For 11 point defects in crystals that contain strontium, the distance to the site's neighbours, density of states near the Fermi level and substitution energy were calculated with PBEsol using the unnamed code. The results are tabulated below.

```
crystal,crystal structure,defect,mean distance to neighbours (Å),DOS within 0.4 eV of the Fermi level (states/eV per atom),substitution energy (eV)
Sr2Ni2SiGe,Pmm2,"Ga-doped, cell of 24 atoms",2.390,0.8,0.5
SrNi2Ge,P6_3/mmc,"Cu-doped, cell of 32 atoms",2.447,0.6,0.3
SrRuO3,Imma,"K-doped, cell of 30 atoms",2.651,0.6,3.0
Sr2InPd2,C2/c,"Ag-doped, cell of 30 atoms",2.791,0.5,0.9
SrCaIr3O8,R3m,"F-doped, cell of 26 atoms",2.120,0.4,-0.4
SrPt2Si,P6_222,"La-doped, cell of 36 atoms",3.496,0.4,-0.6
SrPt3P,P4/nmm,"Ba-doped, cell of 30 atoms",3.309,0.4,0.3
Ba2SrSi6,P-1,"K-doped, cell of 36 atoms",3.653,0.3,1.5
Sr2Cu3O5,Cmmm,"Li-doped, cell of 40 atoms",2.026,0.2,-2.0
SrCuAs,P6_3/mmc,"Pd-doped, cell of 24 atoms",2.494,0.1,-0.6
Sr2TiFeO6,P4/mmm,"In-doped, cell of 40 atoms",2.089,0.1,6.5
```

K-doped Ba2SrSi6 came out with the largest distance to the site's neighbours (3.653 Å), while Li-doped Sr2Cu3O5 had the smallest distance to the site's neighbours (2.026 Å). The distance to the site's neighbours and the density of states near the Fermi level did not follow each other in any clear way here. Cu-doped SrNi2Ge and Pd-doped SrCuAs had nearly the same distance to the site's neighbours (2.447 Å and 2.494 Å) but clearly different values of density of states near the Fermi level (0.6 states/eV per atom and 0.1 states/eV per atom). For the 4 crystals that contain oxygen, the mean distance to the site's neighbours came to 2.221 Å. For the remaining crystals it came to 2.940 Å. The defect energies were calculated for neutral defects, with atoms exchanged with the pure elements.